I ran PBEsol calculations in VASP on 19 crystals of three elements, and the table below collects their mean nearest-neighbour distances. The mean atomic mass is not a calculated result. It follows directly from the formula.

| crystal | structure | mean nearest-neighbour distance (Å) | mean atomic mass (u) |
|---|---|---|---|
| Cu4HN | P-43m | 1.6560 | 44.9 |
| SiGe6O8 | P6_3mc | 1.8247 | 39.5 |
| LiMoO3 | R-3c | 1.9570 | 30.2 |
| MgNiO2 | P-6m2 | 1.9828 | 28.7 |
| CoBiO3 | R3c | 2.0080 | 63.2 |
| NbRuO4 | P2_1/c | 2.0099 | 43.0 |
| PtPbF6 | R-3m | 2.0421 | 64.5 |
| Hf3TiO8 | P4/mmm | 2.1442 | 59.3 |
| Sc3Ga2N5 | R-3m | 2.1801 | 34.4 |
| TaW2N3 | P-62c | 2.1899 | 98.4 |
| InAuO | P4/mmm | 2.3237 | 109.3 |
| Li2CuAs | Heusler | 2.5673 | 38.1 |
| NbWSi4 | I4_1/amd | 2.6415 | 64.8 |
| TiAlGa | I4_1md | 2.6739 | 48.2 |
| Ge3SnSe4 | R3m | 2.6888 | 81.6 |
| ZrSn3Se8 | R-3m | 2.7019 | 89.9 |
| Zr2InSi | P6_3/mmc | 2.7209 | 81.3 |
| ZrAuPb2 | P4/nmm | 3.0229 | 175.6 |
| BaSr2Hg3 | P-3m1 | 3.4011 | 152.4 |

BaSr2Hg3 has the largest mean nearest-neighbour distance here (3.4011 Å), while Cu4HN has the smallest (1.6560 Å). The mean atomic mass and the mean nearest-neighbour distance tend to rise together in this table. I note an exception in CoBiO3 and Li2CuAs. The mean atomic mass is 63.2 u for CoBiO3 and 38.1 u for Li2CuAs, and the mean nearest-neighbour distance is 2.0080 Å and 2.5673 Å, so the mean nearest-neighbour distance of CoBiO3 is smaller.